Calculations with rev-vdW-DF2 in VASP 6.6.1 gave the density, lattice parameter a and band gap listed here for 9 crystals of space group R3 that contain oxygen.

| crystal | density (g/cm³) | a (Å) | band gap (eV) |
|---|---|---|---|
| GeSn3O6 | 5.3 | 5.346 | 2.575 |
| AlIn3O6 | 6.6 | 5.368 | 1.666 |
| MgTi2GeO6 | 4.3 | 5.175 | 1.645 |
| WSiSnO6 | 6.0 | 5.444 | 1.321 |
| VIr3O6 | 11.0 | 5.259 | 0.190 |
| Ti3VO6 | 4.7 | 5.042 | 0.000 |
| MoSiSnO6 | 5.5 | 5.072 | 0.000 |
| TiAl3O6 | 4.1 | 4.894 | 0.000 |
| CrSiSnO6 | 5.1 | 5.013 | 0.000 |

A larger lattice parameter a tended to go with a larger band gap. WSiSnO6 and GeSn3O6 went against this. WSiSnO6 had the larger lattice parameter a, 5.444 Å against 5.346 Å, but its band gap, 1.321 eV, was smaller than the 2.575 eV of GeSn3O6.